**Young's modulus, elastic constant C11 and formation energy of crystals that contain strontium**

Below are calculated values of the Young's modulus, elastic constant C11 and formation energy for 15 crystals that contain strontium. The method throughout was SevenNet-l3i5, run in SevenNet. The column of mean atomic mass comes from the chemical formula, not from the calculations.

```
crystal             Young's modulus (GPa)  C11 (GPa)  mean atomic mass (u)  formation energy (eV/atom)
SrMg4Ti (P-6m2)                     29.70         53                 38.78                        0.15
Sr2Cd5Ag5 (P-6m2)                   39.32         66                106.39                       -0.23
SrScIr4 (F-43m)                    126.00        225                150.24                       -0.47
SrSbP (P4/nmm)                      32.42         85                 80.12                       -0.71
SrCa2As2 (P-3m1)                    46.21         63                 63.52                       -1.17
SrBi2O6 (P-31m)                     80.58        144                 66.84                       -1.37
SrCaCu2O4 (P4/mmm)                 152.81        251                 39.85                       -1.75
Sr2GePbO6 (Fm-3m)                  171.14        236                 55.11                       -1.90
Sr2NbSbO6 (P4/mmm)                 146.76        253                 48.59                       -2.32
BaSrTaInO6 (F-43m)                 104.09        254                 61.67                       -2.66
Sr2ZrSnO6 (P4/mmm)                 216.70        262                 48.12                       -2.69
Sr3NbAlO7 (I4mm)                   147.08        252                 41.23                       -2.86
SrHf2PbO6 (Fm-3m)                  227.04        328                 74.78                       -2.96
BaSrHf2O6 (Fm-3m)                  244.15        323                 67.79                       -3.37
SrHfO2F2 (R3m)                     128.91        182                 56.02                       -3.56
```

Where the elastic constant C11 is higher, the Young's modulus is mostly higher as well, though not in every case. Compare BaSrTaInO6 and Sr2GePbO6. Although BaSrTaInO6 has the higher elastic constant C11 (254 GPa, with 236 GPa for Sr2GePbO6), its Young's modulus is lower, at 104.09 GPa against 171.14 GPa. Another pair that goes against the trend is SrSbP and SrCa2As2. The elastic constant C11 of SrSbP is higher (85 GPa vs 63 GPa), but its Young's modulus of 32.42 GPa is lower than the 46.21 GPa of SrCa2As2. Of the crystals listed, SrHf2PbO6 has the highest elastic constant C11, at 328 GPa, whilst SrMg4Ti has the lowest, at 53 GPa. These results do not establish that each crystal can be made. Some have only ever been proposed on paper.